A computational survey of volume per atom, density and band gap in crystals that contain oxygen

The volume per atom, density and band gap of 10 crystals that contain oxygen were determined by PBE calculations in Quantum ESPRESSO and are presented below.

| crystal | volume per atom (Å³) | density (g/cm³) | band gap (eV) |
|---|---|---|---|
| BaNiSeO (Cmcm) | 20.339 | 5.939 | 0.0 |
| Mn2SO4 (P2/c) | 16.538 | 2.954 | 0.4 |
| BiO2 (fluorite) | 14.002 | 9.526 | 0.0 |
| ZnCd4O5 (I4/mmm) | 12.937 | 7.637 | 0.0 |
| HfWO4 (I-4m2) | 12.771 | 9.239 | 0.0 |
| MnFeS2O8 (Amm2) | 12.347 | 3.395 | 0.2 |
| TiSnO4 (Cmmm) | 11.588 | 5.507 | 1.6 |
| NaLiO (P6_3/mmc) | 10.939 | 2.324 | 2.8 |
| ZnCO3 (R-3c) | 9.802 | 4.248 | 3.6 |
| Mg4ZnO5 (C2/m) | 9.729 | 4.141 | 3.3 |

The volume per atom generally runs counter to the band gap, being smaller in crystals whose band gap is larger. This tendency is not without exceptions. Although Mn2SO4 has the larger band gap (0.4 eV against 0.0 eV for HfWO4), its volume per atom of 16.538 Å³ is larger than that of HfWO4, 12.771 Å³.